Below are lattice parameter a and band gap of 9 crystals with the rock-salt structure that contain sulfur, calculated with PBE+D3(BJ) using Quantum ESPRESSO.

| crystal | a (Å) | band gap (eV) |
|---|---|---|
| MgS | 5.1521 | 2.85 |
| LuS | 5.3014 | 0.00 |
| CdS | 5.4290 | 0.22 |
| HgS | 5.4846 | 0.00 |
| InS | 5.6142 | 0.00 |
| CaS | 5.6320 | 2.29 |
| LaS | 5.8186 | 0.00 |
| SrS | 5.9830 | 2.45 |
| BaS | 6.3711 | 2.17 |

The band gap shows no steady trend down the group: MgS 2.85 eV, CaS 2.29 eV, SrS 2.45 eV, BaS 2.17 eV. The lattice parameter a says little about the band gap here. Band gaps calculated with PBE+D3(BJ) are usually smaller than measured ones.